Quantum ESPRESSO was used with HSE06 to calculate the ionisation energy and minimum direct gap of 10 single layers. The table gives the results. The geometries were not relaxed in these runs. They had been relaxed with PBE before.

| crystal | ionisation energy (eV) | minimum direct gap (eV) |
|---|---|---|
| BP | 5.4 | 1.4 |
| HgI2 | 7.1 | 2.4 |
| CdI2 | 7.3 | 3.6 |
| MgHgCl4 | 8.5 | 3.7 |
| CdBr2 | 8.1 | 4.2 |
| CdCl2 | 9.0 | 5.0 |
| ZnCl2 | 8.9 | 5.9 |
| MgZnCl4 | 8.9 | 6.0 |
| H3BrO | 8.3 | 6.5 |
| MgCl2 | 9.2 | 7.3 |

The minimum direct gap tends to follow the ionisation energy. It is mostly larger where the ionisation energy is higher. CdCl2 and H3BrO break the tendency. With 9.0 eV, the ionisation energy of CdCl2 is higher than the 8.3 eV of H3BrO. Its minimum direct gap, 5.0 eV, is smaller than the 6.5 eV of H3BrO. MgCl2 has the largest minimum direct gap in the table, at 7.3 eV. BP has the smallest, at 1.4 eV. Of the crystals listed, 5 contain chlorine. Their minimum direct gap averages 5.6 eV, against 3.6 eV for the others.